### Calculated formation energy and volume per atom for crystals that contain dysprosium

The table lists the formation energy and volume per atom of 13 crystals that contain dysprosium, calculated with PBE in VASP 6.6.1. Mean atomic masses are taken from the formulas, not from the calculations.

| crystal | structure | mean atomic mass (u) | formation energy (eV/atom) | volume per atom (Å³) |
|---|---|---|---|---|
| Dy4MnSe7 | Cm | 104.81 | -1.877 | 25.15 |
| Dy4Zr5Ni2As4 | P4/mbm | 101.55 | -0.811 | 20.76 |
| Dy4InNi2Ge4 | C2/m | 106.61 | -0.785 | 19.98 |
| DyMn3P3 | Pnma | 60.03 | -0.690 | 15.97 |
| DyNi12B6 | R-3m | 49.04 | -0.391 | 10.03 |
| DyNi9Ge4 | I4/mcm | 70.09 | -0.386 | 13.11 |
| Dy5Mn4Co15B6 | P6/mmm | 66.04 | -0.360 | 12.21 |
| LaDyNi10 | Immm | 74.03 | -0.306 | 13.85 |
| DyMn6Al6 | Immm | 50.31 | -0.250 | 14.55 |
| DyZrV2Ga2 | Amm2 | 82.51 | -0.221 | 18.14 |
| DyMn4Sb12 | Im-3 | 108.43 | -0.089 | 23.80 |
| Dy4ErMn6In18 | I-4 | 110.82 | -0.045 | 24.17 |
| DyFeCu12 | Fm-3c | 70.06 | -0.014 | 13.70 |

The volume per atom ranges from 10.03 Å³ for DyNi12B6 to 25.15 Å³ for Dy4MnSe7. A higher mean atomic mass tends to come with a larger volume per atom.

Compare DyNi9Ge4 and DyMn3P3. With 70.09 u, the mean atomic mass of DyNi9Ge4 is higher than the 60.03 u of DyMn3P3, yet its volume per atom, 13.11 Å³, is smaller than 15.97 Å³. Dy5Mn4Co15B6 and DyMn6Al6 also run against the trend. The mean atomic mass of Dy5Mn4Co15B6 is higher (66.04 u against 50.31 u), but the volume per atom of Dy5Mn4Co15B6, 12.21 Å³, is smaller than the 14.55 Å³ found for DyMn6Al6.